For this table I ran VASP 6.6.1 with PBEsol on 17 crystals of space group Fm-3m and took their transverse speed of sound and band gap from the output. The column with the mean atomic mass is taken from the formula, not from the calculations.

```
crystal    mean atomic mass (u)  transverse speed of sound (km/s)  band gap (eV)
ZrV3                      61.01                               2.0          0.000
Sc6In2CN                  52.54                               4.2          0.000
V3W                       84.17                               2.4          0.000
Mn3Ga                     58.63                               3.1          0.000
BaCaNb2O6                 45.92                               3.8          0.000
TaV3                      83.44                               2.0          0.000
Ba3Sr                    124.90                               1.3          0.000
Ba2NbFeO6                 51.94                               3.0          0.000
Sr2ZrPdO6                 46.89                               3.9          1.372
K2SeBr6                   70.73                               1.4          1.486
Na2TaNbO6                 41.58                               4.5          1.896
RbLiTa2O6                 55.03                               4.1          2.127
LaAl2BiO6                 49.78                               4.1          2.159
Ba2TaAsO6                 62.65                               3.2          2.192
Ca2ZnWO6                  42.54                               3.0          2.626
Ba2LaTaO6                 69.05                               2.6          3.450
Sr2TaGaO6                 52.19                               3.7          3.935
```

As far as I can see, transverse speed of sound tends to drop as mean atomic mass rises in this set. I'd point out RbLiTa2O6 and Ca2ZnWO6 as a counterexample. RbLiTa2O6 has a mean atomic mass of 55.03 u and Ca2ZnWO6 one of 42.54 u, while their transverse speeds of sound are 4.1 km/s and 3.0 km/s, so the transverse speed of sound of RbLiTa2O6 is higher. Na2TaNbO6 comes out on top in transverse speed of sound at 4.5 km/s, while Ba3Sr sits at the bottom with 1.3 km/s.